For 18 crystals that contain titanium the table gives volume per atom and density. The numbers were calculated with LDA, run in GPAW. The formula alone gives the mean atomic mass. It does not depend on the calculations.

| crystal | structure | volume per atom (Å³) | density (g/cm³) | mean atomic mass (u) |
|---|---|---|---|---|
| HfTiN2 | C2/m | 10.233 | 10.32 | 63.6 |
| CaTiO3 | I4/mcm | 10.774 | 4.19 | 27.2 |
| Hf2TiAlC4 | Pmmm | 10.990 | 9.06 | 60.0 |
| TiCo2 | cubic Laves | 11.434 | 8.02 | 55.2 |
| Sr2TiSnO6 | I4/m | 12.111 | 6.00 | 43.8 |
| TiNbMn4 | P6_3mc | 12.116 | 8.24 | 60.1 |
| Ca2ZrTiO6 | P4/mmm | 12.223 | 4.28 | 31.5 |
| TiCoP | half-Heusler | 12.781 | 5.97 | 45.9 |
| ZrTiPb2O6 | P4mm | 12.950 | 8.33 | 64.9 |
| TiGaNi | P-62m | 13.052 | 7.48 | 58.8 |
| TiSi2 | Fddd | 13.555 | 4.25 | 34.7 |
| TiInCu2 | Heusler | 14.108 | 8.53 | 72.4 |
| HfTi3Si4 | Pmmm | 14.543 | 6.20 | 54.3 |
| ZrTiSi4 | C2/m | 14.875 | 4.68 | 41.9 |
| TiGe | rock salt | 16.320 | 6.13 | 60.2 |
| TiInAu2 | Heusler | 17.210 | 13.43 | 139.2 |
| ZrTiS4 | P-4m2 | 18.320 | 4.04 | 44.6 |
| TiMoSe2S2 | P3m1 | 18.441 | 5.49 | 61.0 |

Looking at density, the range runs from 4.04 g/cm³ for ZrTiS4 up to 13.43 g/cm³ for TiInAu2. On the whole, the crystals with a higher density are also the ones with a higher mean atomic mass.

Compare TiCo2 and TiMoSe2S2. The density of TiCo2 is higher (8.02 g/cm³ against 5.49 g/cm³), but its mean atomic mass is lower (55.2 u against 61.0 u). Why is TiMoSe2S2 less dense than TiCo2 when its atoms are heavier? Density is mean atomic mass over volume per atom. The volume per atom of TiMoSe2S2 is 18.441 Å³, against 11.434 Å³ for TiCo2, and that more than cancels the extra mass. Compare Ca2ZrTiO6 with ZrTiS4 as well. The density is higher for Ca2ZrTiO6, 4.28 g/cm³ against 4.04 g/cm³, yet the mean atomic mass of Ca2ZrTiO6 is lower: 31.5 u against 44.6 u for ZrTiS4. Compared with Ca2ZrTiO6, ZrTiS4 has heavier atoms but a lower density. Each atom in ZrTiS4 takes up 18.320 Å³, against 12.223 Å³ in Ca2ZrTiO6. With density equal to mean atomic mass over volume per atom, the larger volume explains the result. Averaged over the 3 crystals that contain silicon, the density is 5.04 g/cm³, against 7.30 g/cm³ for the rest.